Maximum atomic spin moment, gap between filled and empty levels and distance to the site's neighbours for point defects in crystals that contain oxygen

Calculated values (r2SCAN, the unnamed code) of the maximum atomic spin moment, gap between filled and empty levels and distance to the site's neighbours are tabulated for 6 point defects in crystals that contain oxygen.

```
crystal,crystal structure,defect,max. spin moment of an atom (μB),gap between filled and empty levels (eV),mean distance to neighbours (Å)
CdSiSnO5,C2/c,"Al-doped, cell of 32 atoms",0.238,0.000,1.7566
AuO,P2_1/c,"N-doped, cell of 32 atoms",0.619,0.203,1.9661
ScGaCu2O4,P-3m1,"Zn-doped, cell of 32 atoms",0.119,0.000,2.1224
Ga4GeO8,C2/m,"Cd-doped, cell of 26 atoms",0.234,0.027,2.1837
Mg2VO3,Immm,"S-doped, cell of 36 atoms",2.298,2.031,2.3052
La2O3,P6/mmm,"N-doped, cell of 30 atoms",0.746,1.122,2.5222
```

The gap between filled and empty levels and the distance to the site's neighbours tend to increase together. Against the tendency, the distance to the site's neighbours of N-doped AuO is smaller than that of Zn-doped ScGaCu2O4 (1.9661 Å against 2.1224 Å), although N-doped AuO has the larger gap between filled and empty levels (0.203 eV against 0.000 eV). The distance to the site's neighbours of N-doped La2O3, 2.5222 Å, is the largest distance to the site's neighbours in the table. At the other end stands Al-doped CdSiSnO5 with 1.7566 Å.